Density and volume per atom of crystals that contain niobium: calculated values

For each of 9 crystals that contain niobium, the density and volume per atom were calculated with SevenNet-0 using SevenNet and are given in the table below.

| crystal | structure | density (g/cm³) | volume per atom (Å³) |
|---|---|---|---|
| Ta4NbWCN5 | Pm | 13.1 | 11.4 |
| TaNbC2 | R-3m | 10.9 | 11.3 |
| Zr2Hf2TaNbN6 | C2 | 10.6 | 11.7 |
| TiTaNbC3 | I4mm | 9.0 | 11.0 |
| NbGe | rock salt | 7.8 | 17.7 |
| NbFeSn2O6 | P4/mmm | 6.1 | 13.1 |
| NbMnP2 | P-3m1 | 5.8 | 14.9 |
| NbVS4 | Cmmm | 3.9 | 19.2 |
| LiNbO3 | R32 | 3.8 | 12.8 |

Crystals with a higher density mostly have a smaller volume per atom. NbGe departs from the tendency relative to LiNbO3: a higher density (7.8 g/cm³ against 3.8 g/cm³) with a larger volume per atom (17.7 Å³ against 12.8 Å³). NbGe is denser than LiNbO3 because its atoms are heavier on average (82.8 u against 29.6 u). Density is mean atomic mass over volume per atom, and the mass ratio exceeds the volume ratio. The volume per atom is largest for NbVS4, at 19.2 Å³, and smallest for TiTaNbC3, at 11.0 Å³.